Results for films that contain tellurium: band gap, ionisation energy and electron affinity

The following table lists 8 films that contain tellurium together with their band gap, ionisation energy and electron affinity, values that were obtained from r2SCAN calculations carried out in the unnamed plane-wave code. Structural relaxation had been performed earlier with PBE, and the resulting crystal structures were used as they were.

| crystal | crystal structure | film | band gap (eV) | ionisation energy (eV) | electron affinity (eV) |
|---|---|---|---|---|---|
| Cd3TeS2(11-20) | P-3m1 | 4.0 Å | 2.30 | 5.982 | 3.68 |
| CdHgTeSe(11-20) | P3m1 | 11.4 Å | 1.15 | 5.472 | 4.32 |
| CdHg4TeSe4(010) | Imm2 | 9.0 Å | 0.79 | 5.474 | 4.69 |
| CaTiTeO2(11-20) | P3m1 | 3.7 Å | 1.88 | 4.952 | 3.07 |
| Pb4TeSeS2(11-20) | R3m | 4.4 Å | 1.87 | 5.026 | 3.16 |
| Sc2GeTe3Se(100) | Imm2 | 14.5 Å | 0.67 | 4.868 | 4.20 |
| Cd5Te4Se(010) | R3m | 9.3 Å | 1.73 | 5.662 | 3.93 |
| Ge2BiSbTe5(010) | Cm | 6.2 Å | 0.94 | 4.701 | 3.76 |

Of all the crystals listed, Cd3TeS2(11-20) shows the largest band gap (2.30 eV), while the smallest band gap belongs to Sc2GeTe3Se(100) (0.67 eV). The electron affinity and the band gap tend to run in opposite directions here: a larger electron affinity usually goes together with a smaller band gap. Cd3TeS2(11-20) runs against this tendency: its electron affinity of 3.68 eV is larger than that of CaTiTeO2(11-20) (3.07 eV), yet its band gap, 2.30 eV, is larger than the 1.88 eV found for CaTiTeO2(11-20).